We calculated the minimum direct gaps of 11 crystals that contain hafnium with PW91, using ABINIT, and collected the results in the table. The crystal structures were relaxed beforehand with another method, PBE. The formula alone determines the mean atomic mass, so that column is not a result of the calculations.

| crystal | minimum direct gap (eV) | mean atomic mass (u) |
|---|---|---|
| Sc2HfPbO6 (P4/mmm) | 1.03 | 57 |
| HfGeO4 (Cmmm) | 1.51 | 53 |
| BaSc2HfO6 (P4/mmm) | 1.64 | 50 |
| SrSc2HfO6 (P4/mmm) | 1.74 | 45 |
| CaSc2HfO6 (P4/mmm) | 1.75 | 40 |
| HfSnO4 (Cmmm) | 2.10 | 60 |
| HfTiO4 (Cmmm) | 2.22 | 48 |
| ZrHfTi2O8 (C222) | 2.24 | 41 |
| ZrHf2TiO8 (Cmm2) | 2.51 | 52 |
| Hf3Si3N8 (R3) | 2.80 | 52 |
| HfO2 (I4_1/amd) | 4.72 | 70 |

Knowing the mean atomic mass of a crystal here tells you little about its minimum direct gap. A series in which one element moves down its group shows the minimum direct gap decreasing at every step: CaSc2HfO6 1.75 eV, SrSc2HfO6 1.74 eV, BaSc2HfO6 1.64 eV. Averaged over the 4 crystals that contain scandium, the minimum direct gap is 1.54 eV. The remaining crystals average 2.59 eV. Among these crystals, Sc2HfPbO6 has the smallest minimum direct gap (1.03 eV) and HfO2 the largest (4.72 eV).